Elastic constant C13, Young's modulus and lattice parameter a of crystals of space group P3m1 that contain tellurium

This table holds calculated elastic constant C13, Young's modulus and lattice parameter a for 13 crystals of space group P3m1 that contain tellurium. The method is PET-OMat-S+D3(BJ), and the program is UPET.

```
crystal         C13 (GPa)  Young's modulus (GPa)   a (Å)
MgCd2Te2Se           29.3                  34.03  4.4945
ZnCd2Te2Se           30.2                  40.67  4.4072
Hg2TeS               35.3                  25.05  4.4066
Zn2HgTe3             29.0                  46.28  4.4057
Hg3TeSeS             32.8                  33.82  4.3911
Cd2TeS               34.6                  32.60  4.3708
GaIn3Te4             13.0                  34.46  4.2718
BeCd2Te2Se           33.3                  42.21  4.2633
Zn3Te2Se             30.1                  59.20  4.2109
Zn2TeS               33.6                  59.86  4.0541
Al6Ga2Te2Se3S3       10.4                  47.31  3.7649
Ga8Te2SeS5           11.6                  45.28  3.7401
W2Mo2Te3Se5          17.3                  84.15  3.3581
```

- The Young's modulus ranges from 25.05 GPa for Hg2TeS up to 84.15 GPa for W2Mo2Te3Se5.
- Crystals with a higher Young's modulus mostly have a smaller lattice parameter a.
- Cd2TeS and ZnCd2Te2Se are one counterexample. The Young's modulus of ZnCd2Te2Se (40.67 GPa) is higher than that of Cd2TeS (32.60 GPa), but the lattice parameter a of ZnCd2Te2Se (4.4072 Å) is larger than that of Cd2TeS (4.3708 Å).

A calculation of this kind does not settle whether each crystal can be made. Several may exist only on paper.